Survey of crystals of two elements: isotopically pure lattice thermal conductivity at 300 K, phonon-limited electron mobility at 300 K and shear modulus

This table gives calculated isotopically pure lattice thermal conductivity at 300 K, phonon-limited electron mobility at 300 K and shear modulus for 9 crystals of two elements. The method is r2SCAN, and the program is VASP 6.6.1. For the mobility, the bands were fitted to HSE06 in VASP, and the electron–phonon couplings come from a GGA in Quantum ESPRESSO.

```
crystal	lattice thermal conductivity at 300 K, single isotopes (W/(m K))	electron mobility at 300 K (cm²/(V s))	shear modulus (GPa)
CdS (wurtzite)	15.49	387	17
AlAs (P4_2/mnm)	34.03	643	23
MgTe (NiAs type)	2.65	188	24
MgTe (rock salt)	5.02	208	34
InP (zinc blende)	78.91	3931	35
Mg2Si (antifluorite)	14.07	549	52
SnO2 (rutile)	49.05	376	100
AlN (P4_2/mnm)	247.76	1080	108
MgO (rock salt)	70.34	317	138
```

The phonon-limited electron mobility at 300 K ranges from 188 cm²/(V s) for MgTe (NiAs type) to 3931 cm²/(V s) for InP. As a rule, though not without exceptions, a higher phonon-limited electron mobility at 300 K goes with a higher isotopically pure lattice thermal conductivity at 300 K in this table. The tendency does not hold for Mg2Si and MgO. The phonon-limited electron mobility at 300 K of Mg2Si is higher (549 cm²/(V s) against 317 cm²/(V s)), but its isotopically pure lattice thermal conductivity at 300 K is lower (14.07 W/(m K) against 70.34 W/(m K)).